Listed here are 8 fluorine-doped crystals that contain oxygen with their distance to the site's neighbours, change in volume per atom, maximum gap near the Fermi level and substitution energy. I obtained every value from PBEsol calculations run in Quantum ESPRESSO.

```json
[
  {"crystal": "SiO2", "crystal structure": "P4_2/mnm", "defect": "F-doped, cell of 24 atoms", "mean distance to neighbours (Å)": 1.9670, "change in volume (%)": 4.52, "max. gap near the Fermi level (eV)": 4.25, "substitution energy (eV)": 4.55},
  {"crystal": "Al2O3", "crystal structure": "R-3c", "defect": "F-doped, cell of 40 atoms", "mean distance to neighbours (Å)": 2.0745, "change in volume (%)": 2.52, "max. gap near the Fermi level (eV)": 5.44, "substitution energy (eV)": 4.08},
  {"crystal": "MgZn5O6", "crystal structure": "P31m", "defect": "F-doped, cell of 36 atoms", "mean distance to neighbours (Å)": 2.1731, "change in volume (%)": 1.77, "max. gap near the Fermi level (eV)": 1.07, "substitution energy (eV)": 0.20},
  {"crystal": "BaSrTi2O6", "crystal structure": "R3m", "defect": "F-doped, cell of 30 atoms", "mean distance to neighbours (Å)": 2.1750, "change in volume (%)": 0.23, "max. gap near the Fermi level (eV)": 1.96, "substitution energy (eV)": -0.63},
  {"crystal": "Mg5ZnO6", "crystal structure": "C2/m", "defect": "F-doped, cell of 24 atoms", "mean distance to neighbours (Å)": 2.2354, "change in volume (%)": 3.47, "max. gap near the Fermi level (eV)": 2.80, "substitution energy (eV)": 1.65},
  {"crystal": "BaZrO3", "crystal structure": "I4/mcm", "defect": "F-doped, cell of 30 atoms", "mean distance to neighbours (Å)": 2.2410, "change in volume (%)": 0.68, "max. gap near the Fermi level (eV)": 3.21, "substitution energy (eV)": 0.60},
  {"crystal": "Mg2ZnO3", "crystal structure": "P-3m1", "defect": "F-doped, +3% biaxial strain in the (0001) plane, cell of 24 atoms", "mean distance to neighbours (Å)": 2.2642, "change in volume (%)": 2.10, "max. gap near the Fermi level (eV)": 2.33, "substitution energy (eV)": 1.12},
  {"crystal": "MgZnCdO3", "crystal structure": "P3m1", "defect": "F-doped, cell of 24 atoms", "mean distance to neighbours (Å)": 2.3327, "change in volume (%)": 2.08, "max. gap near the Fermi level (eV)": 0.69, "substitution energy (eV)": -0.06}
]
```

At the top end of maximum gap near the Fermi level is F-doped Al2O3 with 5.44 eV. At the bottom end is F-doped MgZnCdO3 with 0.69 eV. I see a general tendency for maximum gap near the Fermi level and substitution energy to increase together. F-doped Al2O3 goes against this. Its maximum gap near the Fermi level is larger than that of F-doped SiO2 (5.44 eV against 4.25 eV), yet its substitution energy is lower (4.08 eV against 4.55 eV).

The defects are neutral, and their energies are for atoms exchanged with the pure elements.